Point defects in crystals that contain silicon: computed maximum shift of a host atom and outward shift of the neighbours

The following table holds the maximum shift of a host atom and outward shift of the neighbours of 15 point defects in crystals that contain silicon. All values come from calculations with PET-OMat-S+D3(BJ) in UPET.

```
crystal,crystal structure,defect,max. shift of a host atom (Å),mean outward shift of neighbours (Å)
ZrSiS,P4/nmm,"S vacancy, cell of 23 atoms",0.053,0.03
ZrBeSi,Cmcm,"Be-on-Si antisite, +0.75% biaxial strain in the (10-10) plane, cell of 24 atoms",0.070,-0.07
Si3N4,I-43d,"N vacancy, cell of 27 atoms",0.072,-0.04
SiGeSn2O8,P2/m,"Si-on-Ge antisite, cell of 48 atoms",0.095,-0.09
BaSi2,P4_332,"Ba vacancy, cell of 47 atoms",0.106,-0.01
Zn3SiGe2N6,C2/m,"Zn vacancy (site 1 of 2), cell of 35 atoms",0.130,0.06
SiC,zinc blende,"Si vacancy, cell of 53 atoms",0.144,0.14
ZrHfSi2O8,I-4,"Si vacancy (site 1 of 2), cell of 23 atoms",0.190,0.17
TiSiO4,Cmmm,"Ti-on-Si antisite, −2% biaxial strain in the (001) plane, cell of 24 atoms",0.196,0.12
MgZnSi2N4,Pc,"Mg vacancy, cell of 31 atoms",0.199,0.12
Si5GeN8,Pm,"N vacancy (site 5 of 8), cell of 27 atoms",0.248,-0.08
Si4GeSnN8,Pm,"Sn-on-Si antisite (site 1 of 4), cell of 28 atoms",0.264,0.21
Si5SnC6,Cm,"Si-on-C antisite (site 1 of 6), cell of 24 atoms",0.298,0.22
Si2GeSn3N8,Pm,"Si-on-Sn antisite (site 1 of 3), cell of 28 atoms",0.357,-0.26
SiSe2,P2_1/c,"Si vacancy (site 2 of 2), cell of 23 atoms",1.282,-0.19
```

In this table the maximum shift of a host atom and the outward shift of the neighbours show no clear relation. The largest value of the maximum shift of a host atom belongs to the Si vacancy in SiSe2 (1.282 Å) and the smallest to the S vacancy in ZrSiS (0.053 Å).